The table below contains 8 sheets that contain selenium. For each of them it gives the layer spacing, energy above the bulk and density of states near the Fermi level, which were calculated with r2SCAN+rVV10 using the unnamed plane-wave code.

<table>
<tr><th>crystal</th><th>form</th><th>layer spacing (Å)</th><th>energy above the bulk (J/m²)</th><th>DOS within 0.2 eV of the Fermi level (states/eV per atom)</th></tr>
<tr><td>Hf3SnSe8</td><td>2 layers</td><td>6.27</td><td>0.30</td><td>0.077</td></tr>
<tr><td>TaSnSe4</td><td>2 layers</td><td>6.11</td><td>0.33</td><td>0.393</td></tr>
<tr><td>TaSn2SeS5</td><td>2 layers</td><td>5.98</td><td>0.28</td><td>0.195</td></tr>
<tr><td>TiNbSe</td><td>2 layers</td><td>9.87</td><td>0.53</td><td>0.573</td></tr>
<tr><td>ScNb2InSe4S4</td><td>2 layers</td><td>5.99</td><td>0.33</td><td>0.118</td></tr>
<tr><td>SnPbTeSe2</td><td>2 layers</td><td>10.15</td><td>0.39</td><td>0.292</td></tr>
<tr><td>TaMoSe4</td><td>3 layers</td><td>6.41</td><td>0.43</td><td>0.519</td></tr>
<tr><td>Ti2TaSe6</td><td>2 layers</td><td>6.17</td><td>0.37</td><td>0.415</td></tr>
</table>

The highest energy above the bulk in the table belongs to TiNbSe, at 0.53 J/m². The lowest belongs to TaSn2SeS5, at 0.28 J/m². There is a tendency, with some exceptions, for the energy above the bulk to be higher in crystals where the density of states near the Fermi level is higher. Not every pair follows the trend. TaSnSe4, whose density of states near the Fermi level is higher than that of SnPbTeSe2 (0.393 states/eV per atom versus 0.292 states/eV per atom), has an energy above the bulk of 0.33 J/m², which is lower than the 0.39 J/m² found for SnPbTeSe2. If the table is split into the 4 crystals that contain tin and the rest, the mean energy above the bulk is 0.33 J/m² for the first group and 0.42 J/m² for the second.